This page collects the calculated minimum optical phonon frequency, formation energy and bulk modulus of 14 crystals that contain tin, obtained with PET-OMAD-S in UPET.

| crystal | structure | min. optical phonon at Γ (cm⁻¹) | formation energy (eV/atom) | bulk modulus (GPa) |
|---|---|---|---|---|
| SiSn9 | R3m | 23.3 | 0.0517 | 42.14 |
| Zn2SiSnBi4 | I-4 | 28.4 | 0.1751 | 42.53 |
| LiAlSn | half-Heusler | 258.8 | -0.1862 | 44.08 |
| Ge5Sn2Te7 | C2/m | -51.7 | -0.1449 | 46.72 |
| MgAu2SnSe4 | C2/m | 45.3 | -0.3306 | 52.62 |
| SiGeSn2 | C2/m | 32.2 | 0.0991 | 53.34 |
| SiGe4Sn | P3m1 | 40.9 | 0.0530 | 61.31 |
| Si3Ge3Sn2 | Pm | 32.7 | 0.0933 | 62.14 |
| Si7GeSn4 | Pm | 45.8 | 0.1035 | 63.96 |
| CaHfAu2Sn4 | P4/mmm | 45.9 | -0.4064 | 75.05 |
| CuAu2Sn3 | R-3c | 50.6 | -0.1548 | 85.44 |
| ZnAg6Sn | Pmm2 | 59.9 | -0.0329 | 97.94 |
| Si6SnC3 | Cm | 90.1 | 0.4006 | 124.56 |
| Si4GeSn2C5 | Pm | 81.0 | 0.2026 | 145.85 |

Bulk modulus and minimum optical phonon frequency mostly rise together: a higher bulk modulus usually means a higher minimum optical phonon frequency. Not all crystals follow this. Si7GeSn4 has a higher bulk modulus than LiAlSn (63.96 GPa against 44.08 GPa) but a lower minimum optical phonon frequency (45.8 cm⁻¹ against 258.8 cm⁻¹).

In this table a negative frequency denotes an imaginary mode. Its presence means the structure is unstable as given.